### Work function, mean nearest-neighbour distance and density of states near the Fermi level of films that contain silver

Below are the work function, mean nearest-neighbour distance and density of states near the Fermi level of 9 films that contain silver, all calculated in the unnamed code at the r2SCAN level.

```
crystal            crystal structure                     film  work function (eV)  mean nearest-neighbour distance (Å)  DOS within 0.2 eV of the Fermi level (states/eV per atom)
BaMgAgGe2(100)                 I-4m2                    6.8 Å               3.538                                2.755                                                       0.45
Y4InAgHg2(11-20)                R-3m                   12.9 Å               3.662                                3.121                                                       0.82
ScAgGe(10-10)                  P-62m                    3.9 Å               3.960                                2.664                                                       0.82
Ag8Au(100)                    I4/mmm                   17.2 Å               4.149                                2.856                                                       0.32
Ti4Al5Ag(110)                 P4/mmm                    8.0 Å               4.213                                2.763                                                       0.82
In8Cu3Ag3Sn4(100)                  –  10 Å, Sn at the surface               4.339                                2.737                                                       0.47
NiCuAg4Sn2(100)                    –   9 Å, Cu at the surface               4.649                                2.764                                                       0.41
Ag4TeSe5(110)                   I4/m                   18.5 Å               4.972                                2.715                                                       0.49
AgAu2Pt3(100)                     C2                    9.3 Å               5.445                                2.760                                                       0.73
```

These data show no clear trend of density of states near the Fermi level with mean nearest-neighbour distance. The largest mean nearest-neighbour distance belongs to Y4InAgHg2(11-20) (3.121 Å), the smallest to ScAgGe(10-10) (2.664 Å). With mean nearest-neighbour distance 2.755 Å for BaMgAgGe2(100) and 2.760 Å for AgAu2Pt3(100), the two are close, yet their densities of states near the Fermi level differ clearly: 0.45 states/eV per atom against 0.73 states/eV per atom.